This table gathers 7 point defects in crystals that contain oxygen and gives the maximum gap near the Fermi level and maximum atomic spin moment of each, as PBEsol predicts them in CP2K 2026.2. We take the structures as relaxed with PBE and do not relax them again.

```
crystal  crystal structure                        defect  max. gap near the Fermi level (eV)  max. spin moment of an atom (μB)
AlIn3O6                 R3  Al vacancy, cell of 39 atoms                                 1.4                             0.375
Mg2CdO3              I-4m2                        10% Cu                                 0.6                             0.719
BaTiO3            P6_3/mmc    Fe-doped, cell of 30 atoms                                 0.5                             3.419
GaInO3                 R-3     N-doped, cell of 40 atoms                                 0.6                             0.841
Al2O3                  R-3    Cd-doped, cell of 40 atoms                                 4.5                             0.105
CaCu2O2           I4_1/amd                       12.5% N                                 1.0                             0.213
YTaO4                 P2_1     N-doped, cell of 24 atoms                                 2.2                             0.729
```

Crystals with a larger maximum atomic spin moment mostly have a smaller maximum gap near the Fermi level. With a maximum atomic spin moment of 0.729 μB, N-doped YTaO4 outranks CaCu2O2 with 12.5% N at 0.213 μB. Its maximum gap near the Fermi level, however, comes out larger: 2.2 eV for N-doped YTaO4 against 1.0 eV for CaCu2O2 with 12.5% N.